Density and mean nearest-neighbour distance of crystals that contain silicon

The table lists density and mean nearest-neighbour distance for 13 crystals that contain silicon, calculated with r2SCAN in GPAW. Unlike the other columns, mean atomic mass needs no calculation beyond the formula.

| crystal | mean atomic mass (u) | density (g/cm³) | mean nearest-neighbour distance (Å) |
|---|---|---|---|
| Ba3SiO (Pm-3m) | 91 | 4.8 | 2.92 |
| Mo3Si (Pm-3n) | 79 | 9.0 | 2.52 |
| Si2Ge5Sn (P-42m) | 67 | 4.8 | 2.46 |
| TaWMo2Si8 (Pmmm) | 65 | 7.9 | 2.61 |
| SiGe2 (I4_1/amd) | 58 | 4.4 | 2.41 |
| ZrTi3Si2Ge2 (Pm) | 55 | 5.6 | 2.54 |
| VCoSi (Pnma) | 46 | 6.4 | 2.32 |
| V5CrSi2 (P-4m2) | 45 | 6.0 | 2.39 |
| Si7Sn (P3m1) | 39 | 3.0 | 2.39 |
| Si5GeSnC3 (Cm) | 37 | 4.1 | 1.99 |
| TiVSi4 (F222) | 35 | 4.4 | 2.49 |
| Si6GeC (R3) | 32 | 3.3 | 2.14 |
| SiS2 (Fd-3m) | 31 | 1.3 | 2.10 |

The largest mean nearest-neighbour distance belongs to Ba3SiO (2.92 Å), the smallest to Si5GeSnC3 (1.99 Å). The mean nearest-neighbour distance and the mean atomic mass tend to rise together: a larger mean nearest-neighbour distance mostly comes with a higher mean atomic mass. Compare TiVSi4 and VCoSi: the mean nearest-neighbour distance is larger for TiVSi4 (2.49 Å, against 2.32 Å), but the mean atomic mass is lower (35 u, against 46 u). The mean nearest-neighbour distance barely separates Mo3Si from TiVSi4 (2.52 Å, 2.49 Å). The mean atomic mass does: 79 u for Mo3Si, 35 u for TiVSi4.